## Band gaps of crystals of space group R-3m

For 12 crystals of space group R-3m I calculated the band gaps with PBE0@PBE, using GPAW 26.7.0. The results are in the table below. Structure relaxation was done earlier with PBEsol, and I kept those structures here. The mean atomic mass needs no calculation and follows directly from each formula.

| crystal | mean atomic mass (u) | band gap (eV) |
|---|---|---|
| Ba2SbCl | 108 | 2.0 |
| RbTlO2 | 80 | 2.7 |
| CaPbTe2 | 126 | 2.6 |
| KYTe2 | 96 | 2.6 |
| CsLuF4 | 64 | 9.9 |
| CdPtF6 | 53 | 5.4 |
| Ge2TeSe | 88 | 0.8 |
| K4HgAs2 | 72 | 2.0 |
| CdPbSe2 | 119 | 1.3 |
| HgPtF6 | 64 | 4.3 |
| Mg3ZnSn2O8 | 36 | 3.9 |
| ZnPtF6 | 47 | 5.5 |

Of all entries, CsLuF4 has the largest band gap, at 9.9 eV, and Ge2TeSe has the smallest, at 0.8 eV. On the whole, band gap falls as mean atomic mass rises in this table, with some exceptions.

One case against the trend: for CaPbTe2 the mean atomic mass is 126 u and the band gap is 2.6 eV, for Ge2TeSe the mean atomic mass is 88 u and the band gap is 0.8 eV. The higher mean atomic mass here comes with the larger band gap. Down the group, the band gap falls each time: ZnPtF6 5.5 eV, CdPtF6 5.4 eV, HgPtF6 4.3 eV.